Mean nearest-neighbour distance and electron affinity calculated for films with (010) faces

For 12 films with (010) faces, the mean nearest-neighbour distance and electron affinity were computed at the PBEsol level with SIESTA. The results are collected in the table.

```
crystal       crystal structure                     film  mean nearest-neighbour distance (Å)  electron affinity (eV)
NaInI2(010)                   –  12 Å, Na at the surface                               3.1762                   2.557
CaCl2(010)                 Pnnm                   12.8 Å                               2.6860                   2.348
AgAuSe2(010)                  –   8 Å, Ag at the surface                               2.5339                   4.367
PbF2(010)                  Pnma                    5.8 Å                               2.3888                   1.617
CaF2(010)                Pmc2_1                   12.5 Å                               2.2359                   1.934
TaSeN(010)               P2_1/c                    8.6 Å                               2.1770                   5.866
ZrHfO4(010)                Cmmm                   13.8 Å                               2.0136                   3.875
HfO2(010)                P2_1/c                    5.2 Å                               1.9656                   1.359
ZrO2(010)                  Pnma                    4.0 Å                               1.9584                   2.413
MgZn3O4(010)               Amm2                    7.8 Å                               1.9039                   5.582
Nb2O5(010)                 Pmmn                    6.5 Å                               1.8845                   4.032
PbSO3(010)               P2_1/m                    5.3 Å                               1.7373                   2.923
```

The largest mean nearest-neighbour distance in the table is found for NaInI2(010) (3.1762 Å), the smallest for PbSO3(010) (1.7373 Å). No clear relation between the mean nearest-neighbour distance and the electron affinity is apparent in this table.